Calculations with LDA in Quantum ESPRESSO 7.5 provided the band gaps of 11 crystals that contain rubidium, which are summarized in the table below. The crystal structures used here had been relaxed beforehand with PBEsol. Note on the table: the mean atomic mass follows from the formula and is not an output of the calculations.

| crystal | structure | band gap (eV) | mean atomic mass (u) |
|---|---|---|---|
| RbKCd2F6 | P4/mmm | 2.8 | 46.34 |
| RbYS2 | R-3m | 2.1 | 59.62 |
| CsRbH2 | R-3m | 2.1 | 55.10 |
| Rb2MnF4 | I4/mmm | 1.9 | 43.12 |
| Rb2Ti2Au2PN3 | Fmm2 | 0.8 | 73.36 |
| Rb2Ti2Cu2PN3 | Fmm2 | 0.6 | 46.68 |
| RbKHg2F6 | P4/mmm | 0.2 | 63.97 |
| RbC8 | P6/mmm | 0.0 | 20.17 |
| RbTi2PC | P4mm | 0.0 | 44.84 |
| RbOs2O6 | Fd-3m | 0.0 | 62.44 |
| CsRbTi4P2C2 | I4mm | 0.0 | 49.58 |

No clear connection between the band gap and the mean atomic mass can be seen in these data. Among the entries, 3 contain carbon. Their mean band gap is 0.0 eV, compared with 1.3 eV for the rest.

Whether each of these crystals can be made is not answered by calculations of this type, and some exist only on paper.